This table contains calculated values of minimum optical phonon frequency and volume per atom for 15 crystals of space group Amm2. The calculations used SevenNet-0 and were carried out in SevenNet. The mean atomic mass is not a calculated result. It follows directly from the chemical formula.

```
crystal     min. optical phonon at Γ (cm⁻¹)  mean atomic mass (u)  volume per atom (Å³)
FeCoB2                                  183                  34.1                 7.858
NbInGe2O6                                66                  44.9                14.858
MgCd3Se2S2                               36                  72.9                27.266
Ga3InAs4                                 52                  78.0                25.227
Ti2Nb3C2N3                               47                  44.0                10.900
Y2Al2SiGe                                99                  55.4                20.201
TaVS5                                  -324                  56.0                23.503
VWO5                                   -407                  45.0                13.270
FeNi2MoP2                               -88                  55.2                11.769
Ba2SrTi3O9                               63                  43.3                13.158
Al3B5C                                 -131                  16.3                 9.141
FeAuSe2                                 -67                 102.7                22.535
KHf2BiO6                                 40                  70.1                14.444
YVCoAg                                   78                  76.7                18.916
Si15C                                   124                  27.1                18.939
```

No clear relation between mean atomic mass and minimum optical phonon frequency is seen in this table. The highest minimum optical phonon frequency in the table belongs to FeCoB2 (183 cm⁻¹), the lowest to VWO5 (-407 cm⁻¹). Averaged over the 3 crystals that contain vanadium, the minimum optical phonon frequency is -218 cm⁻¹. Averaged over the rest, it is 35 cm⁻¹. A negative value in this table is to be read as an imaginary frequency. Where one occurs, the structure is not stable in the form considered. The calculations leave open whether every crystal here can be made. Several may exist only on paper.